**Point defects in crystals that contain sulfur: calculated maximum shift of a host atom, maximum gap near the Fermi level and outward shift of the neighbours**

What follows is a table of 7 point defects in crystals that contain sulfur together with their maximum shift of a host atom, maximum gap near the Fermi level and outward shift of the neighbours, each value calculated with LDA in Quantum ESPRESSO.

| crystal | crystal structure | defect | max. shift of a host atom (Å) | max. gap near the Fermi level (eV) | mean outward shift of neighbours (Å) |
|---|---|---|---|---|---|
| KNa5S6 | Amm2 | Na-on-S antisite (site 1 of 2), cell of 36 atoms | 1.53 | 0.467 | −1.534 |
| Al2CdS4 | spinel | S vacancy, cell of 27 atoms | 1.15 | 1.334 | −0.216 |
| Cd6TeSe2S3 | Cm | S vacancy (site 1 of 3), cell of 35 atoms | 0.79 | 0.828 | −0.182 |
| ZnS | zinc blende | S vacancy, cell of 31 atoms | 0.35 | 2.350 | −0.349 |
| ZnCd3S4 | Cm | Cd-on-Zn antisite, cell of 32 atoms | 0.17 | 1.052 | 0.165 |
| Zn4SeS3 | P3m1 | Zn vacancy (site 1 of 4), cell of 31 atoms | 0.12 | 1.848 | −0.068 |
| Cd2SeS | Pmn2_1 | Se-on-S antisite, cell of 32 atoms | 0.09 | 0.590 | 0.086 |

The largest maximum shift of a host atom in this set belongs to the Na-on-S antisite in KNa5S6 (1.53 Å), and the smallest maximum shift of a host atom belongs to the Se-on-S antisite in Cd2SeS (0.09 Å). For most pairs of crystals in the table, the one whose maximum shift of a host atom is larger has the smaller outward shift of the neighbours. One exception is the S vacancy in Al2CdS4 compared with the S vacancy in ZnS. Although the maximum shift of a host atom of the S vacancy in Al2CdS4 is larger, at 1.15 Å against 0.35 Å, its outward shift of the neighbours of −0.216 Å is larger than the −0.349 Å of the S vacancy in ZnS. For the 3 entries that contain zinc, the maximum shift of a host atom averages 0.21 Å, compared with 0.89 Å for all other entries.